# The ionisation energy and surface energy of films that contain germanium

For 10 films that contain germanium, the ionisation energy and surface energy were calculated with r2SCAN, using GPAW, and are collected in the table below.

| crystal | crystal structure | film | ionisation energy (eV) | surface energy (J/m²) |
|---|---|---|---|---|
| Ge2Sb2Te5(010) | Cm | 12.0 Å | 4.62 | 0.11 |
| Ge2TeSe(010) | Cm | 4.0 Å | 5.09 | 0.23 |
| Cu2GeS3(010) | Imm2 | 22.1 Å | 4.80 | 0.37 |
| SrGe2(11-20) | CdI2 type | 4.1 Å | 3.70 | 0.67 |
| GePbC(11-20) | P-3m1 | 3.9 Å | 4.59 | 0.81 |
| CaGaGeH(11-20) | P3m1 | 4.2 Å | 4.13 | 0.85 |
| SiGeO4(110) | C222_1 | 10.0 Å | 8.37 | 1.21 |
| HfGeSe(100) | P4/nmm | 7.4 Å | 4.64 | 1.25 |
| Mg2Ge(311) | antifluorite | 17.3 Å | 3.81 | 1.29 |
| GeO2(100) | Pbcn | 4.3 Å | 8.50 | 1.65 |

- No clear connection between the ionisation energy and the surface energy can be read from this table.
- Although Ge2Sb2Te5(010) and GePbC(11-20) are nearly equal in ionisation energy, 4.62 eV against 4.59 eV, they differ clearly in surface energy, 0.11 J/m² against 0.81 J/m².
- The highest ionisation energy belongs to GeO2(100), at 8.50 eV. The lowest ionisation energy belongs to SrGe2(11-20), at 3.70 eV.